# Point defects in crystals that contain aluminium: density of states near the Fermi level, distance to the site's neighbours and change in volume per atom

For 14 point defects in crystals that contain aluminium we now have density of states near the Fermi level, distance to the site's neighbours and change in volume per atom, calculated at the r2SCAN level in the unnamed plane-wave code. They are all in the table.

```json
[
  {"crystal": "Nb4Al3", "crystal structure": "P6/mmm", "defect": "Mo-doped, cell of 28 atoms", "DOS within 0.4 eV of the Fermi level (states/eV per atom)": 0.76, "mean distance to neighbours (Å)": 3.035, "change in volume (%)": -0.8},
  {"crystal": "NbAl2Ni", "crystal structure": "I-4m2", "defect": "Si-doped, cell of 36 atoms", "DOS within 0.4 eV of the Fermi level (states/eV per atom)": 0.78, "mean distance to neighbours (Å)": 2.725, "change in volume (%)": -0.5},
  {"crystal": "AlIn3B2Sb6", "crystal structure": "C222", "defect": "Sn-doped, cell of 24 atoms", "DOS within 0.4 eV of the Fermi level (states/eV per atom)": 0.16, "mean distance to neighbours (Å)": 2.324, "change in volume (%)": -0.2},
  {"crystal": "Al3Cu", "crystal structure": "C2/m", "defect": "3.33% Ga", "DOS within 0.4 eV of the Fermi level (states/eV per atom)": 0.33, "mean distance to neighbours (Å)": 2.782, "change in volume (%)": 0.0},
  {"crystal": "CrAl10W", "crystal structure": "P312", "defect": "Ga-doped, cell of 36 atoms", "DOS within 0.4 eV of the Fermi level (states/eV per atom)": 0.22, "mean distance to neighbours (Å)": 2.778, "change in volume (%)": 0.1},
  {"crystal": "ThAl2Au2", "crystal structure": "P4/nmm", "defect": "Ag-doped, cell of 30 atoms", "DOS within 0.4 eV of the Fermi level (states/eV per atom)": 0.38, "mean distance to neighbours (Å)": 2.581, "change in volume (%)": 0.2},
  {"crystal": "AlGa3AsN3", "crystal structure": "P3m1", "defect": "16.7% C", "DOS within 0.4 eV of the Fermi level (states/eV per atom)": 0.10, "mean distance to neighbours (Å)": 2.001, "change in volume (%)": 0.4},
  {"crystal": "ScAl", "crystal structure": "CsCl type", "defect": "Au-doped, cell of 32 atoms", "DOS within 0.4 eV of the Fermi level (states/eV per atom)": 0.51, "mean distance to neighbours (Å)": 2.915, "change in volume (%)": 0.5},
  {"crystal": "CaAl2", "crystal structure": "cubic Laves", "defect": "Cd-doped, cell of 48 atoms", "DOS within 0.4 eV of the Fermi level (states/eV per atom)": 0.47, "mean distance to neighbours (Å)": 2.868, "change in volume (%)": 0.5},
  {"crystal": "Al5Mo", "crystal structure": "R-3c", "defect": "Nb-doped, cell of 48 atoms", "DOS within 0.4 eV of the Fermi level (states/eV per atom)": 0.21, "mean distance to neighbours (Å)": 2.798, "change in volume (%)": 0.6},
  {"crystal": "LuAl7Au3", "crystal structure": "R-3c", "defect": "Cd-doped, cell of 44 atoms", "DOS within 0.4 eV of the Fermi level (states/eV per atom)": 0.15, "mean distance to neighbours (Å)": 2.682, "change in volume (%)": 0.8},
  {"crystal": "TiAlCo2", "crystal structure": "Heusler", "defect": "Cd-doped, cell of 32 atoms", "DOS within 0.4 eV of the Fermi level (states/eV per atom)": 0.40, "mean distance to neighbours (Å)": 2.602, "change in volume (%)": 1.2},
  {"crystal": "AlCu", "crystal structure": "WC type", "defect": "In-doped, cell of 36 atoms", "DOS within 0.4 eV of the Fermi level (states/eV per atom)": 0.30, "mean distance to neighbours (Å)": 2.791, "change in volume (%)": 3.3},
  {"crystal": "Ti2AlN", "crystal structure": "P6_3/mmc", "defect": "6.25% Pb", "DOS within 0.4 eV of the Fermi level (states/eV per atom)": 0.42, "mean distance to neighbours (Å)": 2.691, "change in volume (%)": 3.5}
]
```

The change in volume per atom runs from -0.8 % for Mo-doped Nb4Al3 up to 3.5 % for Ti2AlN with 6.25% Pb. Knowing the change in volume per atom here doesn't tell you much about the density of states near the Fermi level.